The table below gives the density and mean nearest-neighbour distance of 14 crystals that contain copper, which I calculated with SevenNet-0 in SevenNet 0.13.0. The mean atomic mass needs no calculation. I derived it from the formula of each crystal.

```
crystal,structure,density (g/cm³),mean atomic mass (u),mean nearest-neighbour distance (Å)
ScCuW2O8,P2,7.008,50,1.93
SrCuSO,Pmmm,4.678,50,2.32
CaCu2S2,P-3m1,4.446,46,2.46
AlCu,P4/nmm,5.565,45,2.53
Cu2Ru,I4/mmm,9.949,76,2.56
Cu2GeTe3,Imm2,5.853,97,2.59
Cu3Ge,Pmmn,8.536,66,2.59
ZnCuTe2,P3m1,5.742,96,2.60
TiCu,CsCl type,6.334,56,2.67
In2CuAgPd4,Pm,10.370,103,2.78
TaCu,R-3m,12.865,122,2.81
Hf5CuSn3,P6_3/mcm,11.733,146,2.82
In2CuAg5,Pmm2,9.479,104,2.90
K2Na3CuSb2,R3m,3.109,57,3.00
```

The mean nearest-neighbour distance is largest for K2Na3CuSb2 and smallest for ScCuW2O8. As a rule, a higher mean atomic mass goes with a larger mean nearest-neighbour distance in this table, with some exceptions. Cu2GeTe3 and K2Na3CuSb2 go against this: Cu2GeTe3 has the higher mean atomic mass of the two (97 u against 57 u), yet its mean nearest-neighbour distance is smaller (2.59 Å against 3.00 Å).